# Calculated mean nearest-neighbour distance and lattice parameter c for crystals with the rutile structure

For 11 crystals with the rutile structure, the mean nearest-neighbour distance and lattice parameter c were calculated with MACE-MPA-0 in MACE 0.3.16 and are given in the table. The mean atomic mass is not a calculated result but follows from the formula.

| crystal | mean atomic mass (u) | mean nearest-neighbour distance (Å) | c (Å) |
|---|---|---|---|
| RhO2 | 44.97 | 1.98 | 3.12 |
| PdO2 | 46.14 | 2.01 | 3.16 |
| SbO2 | 51.25 | 2.15 | 3.38 |
| MnF2 | 30.98 | 2.16 | 3.35 |
| PbO2 | 79.73 | 2.20 | 3.42 |
| CdF2 | 50.14 | 2.27 | 3.58 |
| Hf2C | 123.00 | 2.27 | 3.31 |
| VS2 | 38.35 | 2.30 | 3.23 |
| GeS2 | 45.58 | 2.35 | 3.47 |
| TiSe2 | 68.60 | 2.50 | 3.57 |
| CaBr2 | 66.63 | 2.92 | 4.39 |

Among the crystals listed, the mean nearest-neighbour distance is largest for CaBr2 at 2.92 Å and smallest for RhO2 at 1.98 Å. Crystals with a larger mean nearest-neighbour distance tend to have a larger lattice parameter c as well. VS2 does not follow this tendency. Compared with SbO2, it has the larger mean nearest-neighbour distance (2.30 Å against 2.15 Å), but the smaller lattice parameter c (3.23 Å against 3.38 Å).